The table lists the density of states at the Fermi level and Fermi velocity of 6 crystals of space group R-3m, calculated with LDA (VWN) in FLEUR MaX-R8.1. All crystal structures had first been relaxed with PBEsol.

```
crystal  DOS at the Fermi level (states/eV per atom)  mean Fermi velocity (×10⁵ m/s)
LuNbC2                                           0.2                             5.2
YNbC2                                            0.2                             5.1
InBi                                             0.6                            12.0
ErNbC2                                           2.7                             0.7
ScNbC2                                           0.2                             5.4
ZrNbC2                                           0.3                             6.8
```

Here the density of states at the Fermi level does not follow the Fermi velocity in any clear pattern.